Bulk modulus, Debye temperature and mean nearest-neighbour distance for a set of crystals of space group Pm

For 9 crystals of space group Pm, the table gives the bulk modulus, Debye temperature and mean nearest-neighbour distance. The calculations used PET-OMat-S as implemented in UPET.

| crystal | bulk modulus (GPa) | elastic Debye temperature (K) | mean nearest-neighbour distance (Å) |
|---|---|---|---|
| Pd3Pt3Si2Ge | 182 | 272.49 | 2.487 |
| Ga4SbAs2P | 57 | 311.22 | 2.471 |
| MgCu3O4 | 89 | 312.76 | 1.947 |
| TiPdPt2Si4 | 147 | 318.22 | 2.482 |
| Pd3PtSi4 | 150 | 353.96 | 2.445 |
| Pd2PtIrSi4 | 166 | 365.58 | 2.428 |
| La2ScTiO6 | 91 | 389.33 | 2.062 |
| Fe2TeSe3 | 128 | 417.53 | 2.397 |
| Hf2SiGeO8 | 220 | 590.14 | 1.917 |

At 2.487 Å, the mean nearest-neighbour distance of Pd3Pt3Si2Ge is the largest in the set. The mean nearest-neighbour distance of Hf2SiGeO8 is the smallest, at 1.917 Å. In general, a larger mean nearest-neighbour distance goes with a lower Debye temperature, with some exceptions. The tendency does not hold for Pd2PtIrSi4 and MgCu3O4. Although the mean nearest-neighbour distance of Pd2PtIrSi4 is larger (2.428 Å against 1.947 Å), its Debye temperature is higher (365.58 K against 312.76 K).